# Results for films that contain gallium: work function, density of states near the Fermi level and net spin moment per atom

The table lists the work function, density of states near the Fermi level and net spin moment per atom of 6 films that contain gallium. I calculated all values with r2SCAN in VASP. For the structures, I used the result of a relaxation with PBEsol done before these runs.

| crystal | crystal structure | film | work function (eV) | DOS within 0.2 eV of the Fermi level (states/eV per atom) | net moment per atom (μB) |
|---|---|---|---|---|---|
| GaFe3(0001) | P6_3/mmc | 6.2 Å | 4.77 | 0.8 | 1.91 |
| MnGaCo2(110) | Heusler | 6.0 Å | 4.72 | 0.9 | 1.41 |
| GaCo3(0001) | P6_3/mmc | 8.1 Å | 4.87 | 0.8 | 1.19 |
| MnGaNi2(100) | I4/mmm | 3.7 Å | 4.26 | 0.6 | 1.19 |
| MgMn2GaGe2(100) | – | 8 Å, Ga at the surface | 4.70 | 0.6 | 0.99 |
| Mn2Ga5(100) | P4/mbm | 13.0 Å | 4.22 | 0.4 | 0.77 |

Crystals with a higher density of states near the Fermi level mostly have a larger work function as well. The tendency does not hold for MnGaCo2(110) and GaCo3(0001). With 0.9 states/eV per atom against 0.8 states/eV per atom, MnGaCo2(110) has the higher density of states near the Fermi level, but its work function, 4.72 eV, is smaller than that of GaCo3(0001), 4.87 eV. Of the crystals in the table, GaCo3(0001) has the largest work function, at 4.87 eV, and Mn2Ga5(100) has the smallest work function, at 4.22 eV.